# Crystals that contain magnesium and their isotopically pure lattice thermal conductivity at 300 K, elastic constant C44, elastic constant C11 and density

Below are the isotopically pure lattice thermal conductivity at 300 K, elastic constant C44, elastic constant C11 and density of 9 crystals that contain magnesium. All values were calculated with PET-OMat-S using UPET.

<table>
<tr><th>crystal</th><th>structure</th><th>lattice thermal conductivity at 300 K, single isotopes (W/(m K))</th><th>C44 (GPa)</th><th>C11 (GPa)</th><th>density (g/cm³)</th></tr>
<tr><td>MgCd2Te3</td><td>I-4m2</td><td>4.87</td><td>17.5</td><td>55.58</td><td>4.896</td></tr>
<tr><td>Mg3Sb2</td><td>P-3m1</td><td>1.13</td><td>13.9</td><td>68.42</td><td>3.959</td></tr>
<tr><td>MgZnSe2</td><td>P3m1</td><td>11.80</td><td>16.6</td><td>76.23</td><td>4.061</td></tr>
<tr><td>SrMg2AsP</td><td>P3m1</td><td>5.00</td><td>41.6</td><td>99.75</td><td>3.284</td></tr>
<tr><td>CaMg2AsP</td><td>P3m1</td><td>4.68</td><td>40.6</td><td>106.57</td><td>2.839</td></tr>
<tr><td>Ba2MgTeO6</td><td>Fm-3m</td><td>5.45</td><td>89.3</td><td>170.26</td><td>6.202</td></tr>
<tr><td>MgAlInO4</td><td>R3m</td><td>18.05</td><td>70.3</td><td>240.41</td><td>4.734</td></tr>
<tr><td>Mg2ZnCdO4</td><td>R-3m</td><td>5.72</td><td>61.9</td><td>258.42</td><td>5.600</td></tr>
<tr><td>MgAl2O4</td><td>spinel</td><td>29.47</td><td>139.7</td><td>265.47</td><td>3.463</td></tr>
</table>

- None of the other crystals reaches the elastic constant C11 of MgAl2O4, which is 265.47 GPa, and none goes below that of MgCd2Te3, which is 55.58 GPa.
- Where the elastic constant C11 is higher, the elastic constant C44 is usually higher too.
- The trend does not hold for Mg2ZnCdO4 compared with Ba2MgTeO6. With 258.42 GPa against 170.26 GPa, Mg2ZnCdO4 has the higher elastic constant C11, but its elastic constant C44 of 61.9 GPa is lower than that of Ba2MgTeO6, which is 89.3 GPa.